The following table holds calculated values of the minimum direct gap and effective electron mass for 11 crystals of three elements. The calculations were done with PBE in VASP 6.6.1. The crystal structures had been relaxed with PBEsol before these calculations were made.

```
crystal,structure,minimum direct gap (eV),electron mass (mₑ)
InBN2,R3m,0.857,0.176
Cu4SeO,P-43m,1.163,0.507
SnCO4,C2/m,1.443,0.512
Sc2GaN3,P-3m1,2.002,0.391
NaInS2,Pna2_1,2.187,0.298
NbAlO4,P2_1,2.749,2.588
Si2SnO6,C222,3.340,0.628
NaHO,Pbcm,3.466,0.435
Mg3H2Cl4,I4/mmm,3.900,0.649
LaAlO3,R-3c,4.070,0.850
ZrSiO4,P2,4.774,1.905
```

Of all crystals listed, NbAlO4 has the largest effective electron mass, at 2.588 mₑ, and InBN2 the smallest, at 0.176 mₑ. Where the effective electron mass is larger, the minimum direct gap is mostly larger too. Against this tendency, Cu4SeO has a larger effective electron mass than NaInS2 (0.507 mₑ against 0.298 mₑ) and still a smaller minimum direct gap (1.163 eV against 2.187 eV). For the 7 crystals that contain oxygen, the mean effective electron mass is 1.061 mₑ. For the remaining ones, it is 0.379 mₑ.